## Computed maximum atomic spin moment and maximum gap near the Fermi level for point defects in crystals that contain oxygen

Calculated with LAK in VASP, the maximum atomic spin moment and maximum gap near the Fermi level of 11 point defects in crystals that contain oxygen are collected in the table below. The crystal structures had been relaxed with PBEsol before these calculations.

```
crystal     crystal structure                                                                  defect  max. spin moment of an atom (μB)  max. gap near the Fermi level (eV)
Ba2SrSn3O9             P4/mmm                                               V-doped, cell of 30 atoms                               1.0                                1.16
TaAlPb2O6                Pmm2                               O vacancy (site 2 of 5), cell of 39 atoms                               0.0                                1.65
SiGeN2O                    Cm  Ge vacancy, −2.25% biaxial strain in the (100) plane, cell of 29 atoms                               0.6                                2.23
LuTaO4                   C2/c                                               W-doped, cell of 24 atoms                               0.8                                2.78
NaNO3                    R-3c                                                                  25% Si                               0.3                                2.94
La2O3                   P-3m1                                              Ce-doped, cell of 30 atoms                               1.0                                3.49
ScInO3                    R3c                                              Zn-doped, cell of 40 atoms                               0.1                                3.66
LaYNb2O8                   C2                                       Li interstitial, cell of 25 atoms                               0.4                                3.67
HfO2                 P4_2/mnm                                            Hf vacancy, cell of 23 atoms                               0.7                                3.74
ZrO2                 P4_2/nmc                                                                12.5% Ta                               0.7                                4.11
K2WO4                    C2/m                                               V-doped, cell of 28 atoms                               0.4                                4.17
```

In this table, the maximum atomic spin moment and the maximum gap near the Fermi level show no clear relation. The maximum gap near the Fermi level ranges from 1.16 eV for V-doped Ba2SrSn3O9 to 4.17 eV for V-doped K2WO4.